# A look at surface energy, band gap and electron affinity in films that contain zinc

For 11 films that contain zinc, we calculated the surface energy, band gap and electron affinity. The calculations used PBE and were carried out in Quantum ESPRESSO 7.5.

```
crystal            crystal structure    film  surface energy (J/m²)  band gap (eV)  electron affinity (eV)
TiZnO3(0001)                     R-3  18.8 Å                    0.5          3.160                   3.243
ZnCd2Te3(11-20)                 P3m1   4.6 Å                    0.2          2.022                   3.406
MgZn3Te2S2(11-20)               P3m1   8.3 Å                    0.2          1.968                   3.496
Zn4CdS5(100)                   I-4m2   3.9 Å                    0.3          2.411                   3.531
Zn3TeSeS(010)                     Cm   8.2 Å                    0.3          1.973                   3.668
ZnSiN2(010)                   Pna2_1   6.3 Å                    1.9          2.303                   3.747
Mg2ZnHgTe4(11-20)                R3m  11.4 Å                    0.2          1.350                   3.964
ZnCu2PbS4(100)                   I-4   5.5 Å                    0.4          0.659                   4.311
ZnGeP2(110)                    I-42d   7.8 Å                    0.7          0.713                   4.616
ZnIn2Se4(101)                  I-42m  15.7 Å                    0.4          0.875                   4.883
Zn2CdO3(100)                      C2  15.3 Å                    0.8          0.573                   5.057
```

The band gap spans a range from 0.573 eV for Zn2CdO3(100) to 3.160 eV for TiZnO3(0001). As a rule, the band gap is smaller where the electron affinity is larger. The tendency does not hold for ZnSiN2(010) and MgZn3Te2S2(11-20). Of the two, ZnSiN2(010) has the larger electron affinity, at 3.747 eV compared with 3.496 eV. But its band gap of 2.303 eV is larger than the 1.968 eV of MgZn3Te2S2(11-20).